## Volume per atom, minimum optical phonon frequency and density across crystals that contain scandium

Calculations with rigid-ion Morse, run in LAMMPS, supply the volume per atom, minimum optical phonon frequency and density of the 9 crystals that contain scandium in the table.

| crystal | structure | volume per atom (Å³) | min. optical phonon at Γ (cm⁻¹) | density (g/cm³) |
|---|---|---|---|---|
| ScAlO3 | P4/mbm | 9.86 | -136.6 | 4.04 |
| ScAlO3 | R32 | 10.10 | 212.1 | 3.94 |
| LiScO2 | P-6m2 | 11.50 | 288.0 | 3.03 |
| Sc2Ge2O7 | C2/m | 12.59 | 128.6 | 4.16 |
| SrSc2ZrO6 | I-42m | 12.69 | -236.4 | 4.77 |
| CuScO2 | P6_3/mmc | 12.72 | -41.0 | 4.58 |
| LiScO2 | P6_3/mmc | 12.87 | -98.8 | 2.71 |
| BaSc2ZrO6 | P4/mmm | 13.15 | -216.8 | 5.23 |
| BaSc2SnO6 | R32 | 13.23 | -179.5 | 5.55 |

The minimum optical phonon frequency ranges from -236.4 cm⁻¹ for SrSc2ZrO6 to 288.0 cm⁻¹ for LiScO2 (P-6m2). A higher minimum optical phonon frequency usually goes with a lower density, although the trend is not strict. Compare ScAlO3 (R32) with LiScO2 (P6_3/mmc): the minimum optical phonon frequency of ScAlO3 (R32), 212.1 cm⁻¹, exceeds that of LiScO2 (P6_3/mmc), -98.8 cm⁻¹, yet the density of ScAlO3 (R32), 3.94 g/cm³, is higher than the 2.71 g/cm³ of LiScO2 (P6_3/mmc). The comparison of CuScO2 with ScAlO3 (P4/mbm) gives a further counterexample. Here CuScO2 has the higher minimum optical phonon frequency (-41.0 cm⁻¹ against -136.6 cm⁻¹), and its density nonetheless is higher (4.58 g/cm³ against 4.04 g/cm³). The table lists imaginary phonon frequencies as negative numbers. Any negative entry therefore marks a structure that is not stable in the form given.